## Calculated lattice parameter a and minimum direct gap for a set of crystals of space group P-43m

We report lattice parameter a and minimum direct gap of 11 crystals of space group P-43m, all computed with r2SCAN+D3(BJ) using VASP 6.6.1.

| crystal | a (Å) | minimum direct gap (eV) |
|---|---|---|
| KSrIn3P4 | 6.44 | 0.7 |
| Al3InSb4 | 6.24 | 1.2 |
| SnI4 | 6.15 | 1.3 |
| GeI4 | 6.09 | 1.3 |
| Ga4SbAs3 | 5.76 | 0.5 |
| Al3InAs4 | 5.75 | 1.9 |
| HfBr4 | 5.71 | 4.5 |
| SnBr4 | 5.67 | 2.4 |
| Al3InP4 | 5.55 | 2.0 |
| SnCl4 | 5.31 | 3.4 |
| Al3InN4 | 4.51 | 3.1 |

The minimum direct gap ranges from 0.5 eV for Ga4SbAs3 to 4.5 eV for HfBr4. Where the lattice parameter a is larger, the minimum direct gap is usually smaller.

The trend does not hold for Al3InSb4 and Ga4SbAs3: with a larger lattice parameter a (6.24 Å against 5.76 Å), Al3InSb4 has a larger minimum direct gap (1.2 eV against 0.5 eV). Ga4SbAs3 and HfBr4 have nearly the same lattice parameter a (5.76 Å and 5.71 Å) but clearly different minimum direct gaps (0.5 eV and 4.5 eV).